**Crystals of space group Cm that contain oxygen: band gaps**

Below are band gaps of 15 crystals of space group Cm that contain oxygen. We calculated them with CP2K at the PBE level. Before these calculations, all structures had been relaxed with PBEsol. Mean atomic masses were not calculated. They were taken from the formulas.

| crystal | mean atomic mass (u) | band gap (eV) |
|---|---|---|
| Mg5CdO6 | 27 | 2.191 |
| Mg2GeSnO6 | 34 | 0.308 |
| Y2SiGeO7 | 36 | 4.575 |
| Li5In3O4 | 37 | 0.000 |
| Zn3CuO4 | 40 | 0.000 |
| Cd2MoSiO7 | 42 | 2.321 |
| CdCu5O6 | 44 | 0.000 |
| LuAl2InO6 | 44 | 3.062 |
| Mg2ZrHf2TiO10 | 44 | 3.394 |
| TaVO5 | 45 | 1.615 |
| CdCu3O4 | 46 | 0.000 |
| AlIn3O6 | 47 | 1.172 |
| Hf2TiVO8 | 49 | 0.747 |
| Cs4LiV2AgO8 | 55 | 3.128 |
| VW3O8 | 61 | 0.000 |

We see no clear pattern between mean atomic mass and band gap in this set. 3 crystals in the table contain copper. Their mean band gap is 0.000 eV, compared with 1.876 eV for the remaining ones.